The surface energy and mean nearest-neighbour distance given here for 10 films with (100) faces that contain oxygen are calculated values (SevenNet-l3i5, SevenNet).

```json
[
  {"crystal": "ScAlO3(100)", "crystal structure": "C2/m", "film": "6.2 Å", "surface energy (J/m²)": 0.5, "mean nearest-neighbour distance (Å)": 1.84},
  {"crystal": "RbO(100)", "crystal structure": "Immm", "film": "8.3 Å", "surface energy (J/m²)": 0.4, "mean nearest-neighbour distance (Å)": 2.12},
  {"crystal": "ZrHfO4(100)", "crystal structure": "Pmmn", "film": "5.4 Å", "surface energy (J/m²)": 1.6, "mean nearest-neighbour distance (Å)": 2.08},
  {"crystal": "TaVO4(100)", "crystal structure": "I-4m2", "film": "3.9 Å", "surface energy (J/m²)": 0.6, "mean nearest-neighbour distance (Å)": 1.92},
  {"crystal": "AlGaTeO6(100)", "crystal structure": "P-42_1m", "film": "4.6 Å", "surface energy (J/m²)": 0.9, "mean nearest-neighbour distance (Å)": 1.82},
  {"crystal": "TaNO(100)", "crystal structure": "P2_1/c", "film": "9.8 Å", "surface energy (J/m²)": 1.2, "mean nearest-neighbour distance (Å)": 2.00},
  {"crystal": "SiGeO4(100)", "crystal structure": "Pmn2_1", "film": "4.2 Å", "surface energy (J/m²)": 1.9, "mean nearest-neighbour distance (Å)": 1.70},
  {"crystal": "SrTiO3(100)", "crystal structure": "I4/mcm", "film": "5.6 Å", "surface energy (J/m²)": 0.8, "mean nearest-neighbour distance (Å)": 1.98},
  {"crystal": "NbVO5(100)", "crystal structure": "Pmn2_1", "film": "5.6 Å", "surface energy (J/m²)": 0.4, "mean nearest-neighbour distance (Å)": 1.76},
  {"crystal": "ScZrTaO6(100)", "crystal structure": "P4_2nm", "film": "4.8 Å", "surface energy (J/m²)": 1.0, "mean nearest-neighbour distance (Å)": 1.93}
]
```

The largest mean nearest-neighbour distance in the table is found for RbO(100), with 2.12 Å. The smallest mean nearest-neighbour distance is that of SiGeO4(100), with 1.70 Å. Sorting the crystals by surface energy does not produce any clear ordering in mean nearest-neighbour distance.